This table gives the Poisson's ratio, elastic constant C11 and elastic constant C44 for 11 crystals that contain phosphorus. The values come from calculations with LDA, done in GPAW.

```
crystal      structure  Poisson's ratio  C11 (GPa)  C44 (GPa)
NbP             I4_1md            0.266     359.26      113.3
GaBP2            P-4m2            0.225     240.52      100.8
InBP2            P-4m2            0.271     183.69       72.7
GaP        zinc blende            0.259     141.65       67.6
AlGa2AsP2        I-4m2            0.265     160.47       61.3
Ga4SbAs2P        P-42m            0.259     114.08       53.7
Al2InAs2P        I-4m2            0.285     134.18       48.7
In2BAsP2         I-4m2            0.321     124.19       42.9
Al2AsP             R3m            0.274     150.21       38.8
Al3As2P           P3m1            0.273     146.52       37.9
NaCdP           P6_3mc            0.288     112.24        6.9
```

The Poisson's ratio of In2BAsP2 is 0.321, the highest in the table. The Poisson's ratio of GaBP2 is 0.225, the lowest. The Poisson's ratio and the elastic constant C44 tend to move in opposite directions. Where the Poisson's ratio is higher, the elastic constant C44 is mostly lower. The tendency fails for InBP2 and Ga4SbAs2P. Of the two, InBP2 has the higher Poisson's ratio, with 0.271 against 0.259. But the elastic constant C44 of InBP2 is higher: 72.7 GPa against 53.7 GPa. Among the crystals, 4 contain gallium. Their mean Poisson's ratio is 0.252, against 0.283 for the rest.